Distance to the site's neighbours and change in volume per atom of point defects in crystals that contain carbon from calculation

For 13 point defects in crystals that contain carbon, we calculated the distance to the site's neighbours and change in volume per atom with PET-OMAD-S, using UPET. The results are given below.

```
crystal     crystal structure                      defect  mean distance to neighbours (Å)  change in volume (%)
LaC2                   I4/mmm   N-doped, cell of 24 atoms                             1.26                -0.629
HfSi5Ge2C4               Pmm2                     12.5% N                             1.97                -0.268
Si5Ge3SnC3                 Pm                      10% Al                             2.02                 0.216
SiGeC                    C2/m                      25% Ga                             2.01                 0.315
Hf5CN4                   R-3m                       25% O                             2.34                 0.379
VWCN                      R3m                     14.3% O                             2.30                 0.742
TaSiC2                    R3m  Sb-doped, cell of 64 atoms                             2.14                 1.215
Si2GeC3                  P3m1  Ga-doped, cell of 24 atoms                             2.02                 1.269
NbSi5C6                  P3m1                     16.7% B                             2.13                 1.609
YB2C2                  P4/mbm  La-doped, cell of 40 atoms                             2.75                 1.984
Zr2Hf3C5                 R-3m                       20% P                             2.61                 7.613
Ti2CN                    R-3m                      25% Se                             2.36                10.087
TaSi5C6                  P3m1                     16.7% P                             2.42                11.920
```

Values of the change in volume per atom lie between -0.629 %, for N-doped LaC2, and 11.920 %, for TaSi5C6 with 16.7% P. A larger change in volume per atom is, in most cases, accompanied by a larger distance to the site's neighbours. Ga-doped Si2GeC3 departs from this trend. Its change in volume per atom is larger than that of Hf5CN4 with 25% O (1.269 % against 0.379 %), yet its distance to the site's neighbours is smaller (2.02 Å against 2.34 Å).